Using VASP 6.6.1 at the rev-vdW-DF2 level, I obtained the minimum direct gap and volume per atom for 6 crystals that contain bismuth, as tabulated below. Note on the mass column: these values follow from the formulas and were not computed. I stress that calculations of this kind cannot tell whether every crystal here can be synthesised. Some are known only on paper.

| crystal | structure | minimum direct gap (eV) | mean atomic mass (u) | volume per atom (Å³) |
|---|---|---|---|---|
| BiBr3 | C2/m | 2.6 | 112.2 | 35.562 |
| Bi2Te2S | Cm | 0.5 | 141.0 | 31.708 |
| Ge2Bi2Te4S | R3m | 0.7 | 122.9 | 30.124 |
| BiSb3Te2Se4 | Cm | 0.3 | 114.5 | 29.362 |
| NbPb2BiO6 | Pmm2 | 1.6 | 81.2 | 16.981 |
| LuAl2BiO6 | P4/mmm | 3.0 | 53.4 | 10.305 |

As a rule, though not without exceptions, the crystals with a larger minimum direct gap are those whose mean atomic mass is lower. Compare BiBr3 and NbPb2BiO6. The minimum direct gap of BiBr3 is larger (2.6 eV against 1.6 eV), but its mean atomic mass is higher (112.2 u against 81.2 u), contrary to the tendency. The minimum direct gap ranges from 0.3 eV for BiSb3Te2Se4 to 3.0 eV for LuAl2BiO6. I find a mean minimum direct gap of 0.5 eV for the 3 crystals that contain tellurium, and of 2.4 eV for all others.